### Computed band gaps across crystals that contain caesium

We ran r2SCAN+D4 calculations in the unnamed code for 6 crystals that contain caesium, and the table shows the resulting band gaps. No calculation was needed for the mean atomic mass, because it is set by the formula of each crystal.

```
crystal                     band gap (eV)  mean atomic mass (u)
CsNO3 (Pmmn)                         3.72                 38.98
CsCl (CsCl type)                     5.90                 84.18
CsPbCl3 (cubic perovskite)           2.41                 89.29
CsHgBr3 (cubic perovskite)           0.00                114.64
CsSnI3 (cubic perovskite)            0.39                126.46
CsPbI3 (cubic perovskite)            1.66                144.16
```

At the upper end of the band gap range is CsCl, with 5.90 eV. At the lower end is CsHgBr3, with 0.00 eV. Looking at mean atomic mass and band gap side by side, most crystals with a higher mean atomic mass show a smaller band gap. One exception is CsPbI3. Its mean atomic mass is higher than that of CsHgBr3 (144.16 u against 114.64 u), yet its band gap is larger (1.66 eV against 0.00 eV).